For 10 point defects in crystals that contain phosphorus, the outward shift of the neighbours and defect formation energy were calculated with PBEsol using VASP 6.6.1, and the results are given below.

```
crystal     crystal structure                                                                                               defect  mean outward shift of neighbours (Å)  defect formation energy (eV)
CaYPS                    Pmmm                                 Y vacancy, −1.6% biaxial strain in the (100) plane, cell of 31 atoms                                 0.075                         7.226
TaNb3P4                    C2                                                           Nb vacancy (site 2 of 2), cell of 31 atoms                                -0.042                         4.925
Al2Ga3InP6              P-4m2                                                     Al-on-P antisite (site 1 of 3), cell of 24 atoms                                 0.134                         3.455
Al3As2P                  P3m1  P-on-Al antisite (next to 1 As and 3 P), +1.2% biaxial strain in the (0001) plane, cell of 24 atoms                                -0.007                         2.578
AlGaPN                   P3m1                                                                          N vacancy, cell of 35 atoms                                -0.038                         2.326
NiMoP2               P6_3/mmc                                                                  Ni-on-Mo antisite, cell of 32 atoms                                -0.054                         2.257
Ga6As5P                  P3m1                                                     P-on-As antisite (site 1 of 5), cell of 36 atoms                                -0.068                        -0.165
AlGa2InP4               I-42m                                                                  Al-on-Ga antisite, cell of 32 atoms                                 0.003                        -0.372
AlGa2In3P6               P3m1                                                    Al-on-In antisite (site 3 of 3), cell of 36 atoms                                -0.135                        -0.850
Al2PN                    P3m1                                                                    N-on-P antisite, cell of 36 atoms                                -0.303                        -2.111
```

Crystals with a higher defect formation energy mostly have a larger outward shift of the neighbours as well, though not without exception. Against this tendency, the Nb vacancy in TaNb3P4 combines a higher defect formation energy than the Al-on-Ga antisite in AlGa2InP4 (4.925 eV against -0.372 eV) with an outward shift of the neighbours that is smaller (-0.042 Å against 0.003 Å). The largest outward shift of the neighbours in the table belongs to the Al-on-P antisite in Al2Ga3InP6 (0.134 Å), the smallest to the N-on-P antisite in Al2PN (-0.303 Å).

Each defect is neutral, and its energy is defined by exchange of atoms with the pure elements.